### Table of effective electron mass, formation energy and volume per atom for crystals of space group I4mm

The table lists effective electron mass, formation energy and volume per atom for 8 crystals of space group I4mm, calculated with PBEsol in Quantum ESPRESSO 7.5. The formula alone gives the mean atomic mass. It is not a calculated result.

```
crystal	mean atomic mass (u)	electron mass (mₑ)	formation energy (eV/atom)	volume per atom (Å³)
BaCa2PbBiSbS	112.50	0.28	-1.03	32.92
K3NaBr2O	45.16	0.38	-1.49	28.93
K4Li4Te3S	49.92	0.27	-1.10	27.11
K4Li4TeS3	33.99	0.31	-1.19	23.02
TaNbO5	50.55	0.39	-2.66	18.81
CaLaScO4	41.13	0.68	-2.82	14.37
Sr3HfSnO7	56.00	0.44	-2.88	14.36
LaAlPbO4	62.44	0.53	-2.66	12.80
```

At 32.92 Å³, the volume per atom of BaCa2PbBiSbS is the largest volume per atom in the table. At 12.80 Å³, that of LaAlPbO4 is the smallest volume per atom. A higher formation energy tends to go with a larger volume per atom, with some exceptions. Compared with CaLaScO4, LaAlPbO4 has the higher formation energy (-2.66 eV/atom against -2.82 eV/atom), yet its volume per atom of 12.80 Å³ is smaller than the 14.37 Å³ of CaLaScO4.